## Results of a calculation of substitution energy, change in volume per atom and distance to the site's neighbours for iron-doped crystals

In a series of MACE calculations with MACE-MPA-0, the substitution energy, change in volume per atom and distance to the site's neighbours were determined for 10 iron-doped crystals, and the table summarizes the outcome.

| crystal | crystal structure | defect | substitution energy (eV) | change in volume (%) | mean distance to neighbours (Å) |
|---|---|---|---|---|---|
| IrS2 | Pa-3 | Fe-doped, cell of 24 atoms | −0.42 | −2.9 | 2.253 |
| Co23B6 | Fm-3m | Fe-doped, cell of 29 atoms | −0.38 | 0.2 | 2.371 |
| TiCoSi | P-62m | Fe-doped, cell of 27 atoms | 0.10 | 0.1 | 2.635 |
| Cr23C6 | Fm-3m | Fe-doped, cell of 29 atoms | 0.10 | 0.1 | 2.514 |
| Al3NiCuPt | R3m | Fe-doped, cell of 24 atoms | 0.39 | 0.7 | 2.754 |
| CuSn | NiAs type | Fe-doped, cell of 32 atoms | 0.44 | −0.5 | 2.637 |
| YGa5Co | P4/mmm | Fe-doped, cell of 28 atoms | 0.48 | 0.1 | 2.473 |
| MoN | P6_3/mmc | Fe-doped, cell of 32 atoms | 0.73 | −1.1 | 2.091 |
| AlGa2P3 | P3m1 | Fe-doped, cell of 24 atoms | 1.38 | −1.2 | 2.295 |
| Ga2In2SbAs3 | R3m | Fe-doped, cell of 32 atoms | 1.59 | −0.9 | 2.470 |

On the whole, the change in volume per atom is larger where the distance to the site's neighbours is larger, even if not every pair of crystals follows this pattern. An exception to the trend appears when Fe-doped CuSn is compared with Fe-doped Co23B6. The distance to the site's neighbours of Fe-doped CuSn, 2.637 Å, is larger than that of Fe-doped Co23B6, 2.371 Å, and still its change in volume per atom is smaller, −0.5 % against 0.2 %. The change in volume per atom spans a range from −2.9 % for Fe-doped IrS2 up to 0.7 % for Fe-doped Al3NiCuPt.